Crystals of space group I-42m compared by effective electron mass and minimum direct gap

For 8 crystals of space group I-42m, the effective electron mass and minimum direct gap were calculated with mBJ, using VASP. The results are collected in the table that follows. The atomic positions and cell shapes come from a prior relaxation at the r2SCAN level. Mean atomic masses follow from the chemical formulas and are therefore not computed quantities.

| crystal | electron mass (mₑ) | minimum direct gap (eV) | mean atomic mass (u) |
|---|---|---|---|
| In4As3P | 0.058 | 0.79 | 89.38 |
| ZrHf2SnSe8 | 0.663 | 1.21 | 99.89 |
| Zn2AlAuTe4 | 0.138 | 1.68 | 108.14 |
| ZrHf2SnS8 | 0.657 | 1.89 | 68.62 |
| Mg2AlAgSe4 | 0.241 | 3.02 | 62.42 |
| SrHfAl2O6 | 1.134 | 4.80 | 41.61 |
| BaHfAl2O6 | 1.408 | 4.85 | 46.58 |
| ZrHf2SnO8 | 1.481 | 5.38 | 57.91 |

As a rule, though not without exceptions, the effective electron mass rises with the minimum direct gap. One departure from the rule concerns Mg2AlAgSe4 and ZrHf2SnSe8. Although Mg2AlAgSe4 has the larger minimum direct gap (3.02 eV, compared with 1.21 eV), its effective electron mass of 0.241 mₑ is smaller than the 0.663 mₑ of ZrHf2SnSe8.